# Calculated maximum atomic spin moment and density of states near the Fermi level of crystals that contain manganese

We calculated the maximum atomic spin moment and density of states near the Fermi level of 8 crystals that contain manganese with rev-vdW-DF2 as implemented in VASP, and the table that follows reports the values obtained.

```
crystal,structure,max. spin moment of an atom (μB),DOS within 0.2 eV of the Fermi level (states/eV per atom)
MnBeSbCl,Cm,3.976,0.173
MnPTe3,R-3,1.872,0.833
TiMnS2Br2,Pmm2,3.663,0.625
Mn2BiBr,R3m,2.969,0.785
MnCo3,Cu3Au type,2.156,1.434
Mn2TlS2,I4/mmm,0.806,0.796
MnGeSeS,Pmn2_1,4.281,0.196
MnFeAsCl,Pmm2,2.459,0.585
```

The density of states near the Fermi level spans a range from 0.173 states/eV per atom for MnBeSbCl up to 1.434 states/eV per atom for MnCo3. On the whole, the density of states near the Fermi level is lower where the maximum atomic spin moment is larger, even if not every pair of crystals follows this pattern. Not all crystals follow the trend, as MnCo3 and Mn2TlS2 show. The maximum atomic spin moment is larger for MnCo3 (2.156 μB versus 0.806 μB), but the density of states near the Fermi level of MnCo3, 1.434 states/eV per atom, is higher than that of Mn2TlS2, 0.796 states/eV per atom.